# Crystals that contain magnesium: calculated minimum direct gaps

The values below are minimum direct gaps of 12 crystals that contain magnesium, computed with PBE+D3 as implemented in CP2K 2026.2. Before these calculations, all structures had been relaxed with PBE. Unlike the other columns, the mean atomic mass comes directly from the formula, not from the calculations.

| crystal | structure | mean atomic mass (u) | minimum direct gap (eV) |
|---|---|---|---|
| BaNa2MgP2O8 | P-3 | 28 | 5.284 |
| MgS | P6_3mc | 28 | 3.234 |
| Mg5CdO6 | C2/m | 27 | 2.988 |
| MgZnO2 | R-3m | 30 | 2.621 |
| MgAl4SnO8 | F-43m | 27 | 2.018 |
| MgTe | zinc blende | 76 | 1.873 |
| MgZnO2 | Pmn2_1 | 30 | 1.688 |
| MgZn3O4 | R-3m | 36 | 1.421 |
| MgZn3O4 | P3m1 | 36 | 1.123 |
| Mg3Zn4O7 | R3m | 32 | 1.071 |
| MgZn3Te2S2 | P3m1 | 67 | 0.489 |
| MgZnHgTe3 | P3m1 | 112 | 0.313 |

Crystals with a larger minimum direct gap mostly have a lower mean atomic mass, though not without exception. The tendency does not hold for MgTe and Mg3Zn4O7. With 1.873 eV against 1.071 eV, MgTe leads in minimum direct gap, while its mean atomic mass of 76 u is higher than the 32 u of Mg3Zn4O7. The mean minimum direct gap is 1.247 eV among the 7 crystals that contain zinc and 3.079 eV among the others.